Crystals that contain silicon: mean nearest-neighbour distance, birefringence and density

Calculated values of mean nearest-neighbour distance, birefringence and density for 7 crystals that contain silicon follow. Method: r2SCAN. Program: unnamed code.

| crystal | mean nearest-neighbour distance (Å) | birefringence, extraordinary less ordinary index | density (g/cm³) |
|---|---|---|---|
| SiC (zinc blende) | 1.8863 | 0.000 | 3.221 |
| HfSiO4 (F-43m) | 1.6707 | 0.000 | 3.263 |
| SiO2 (rutile) | 1.7600 | 0.046 | 4.269 |
| SiC (P6_3mc) | 1.8844 | 0.050 | 3.222 |
| SiGeO4 (I4_1md) | 1.7831 | 0.070 | 5.336 |
| SiS2 (P3_221) | 2.1399 | 0.117 | 2.354 |
| SiSe2 (P3_221) | 2.2970 | 0.203 | 4.002 |

The mean nearest-neighbour distance mostly follows the birefringence, being larger in crystals whose birefringence is higher. SiGeO4 is an exception: its birefringence is higher than that of SiC (zinc blende) (0.070 against 0.000), yet its mean nearest-neighbour distance is smaller (1.7831 Å against 1.8863 Å).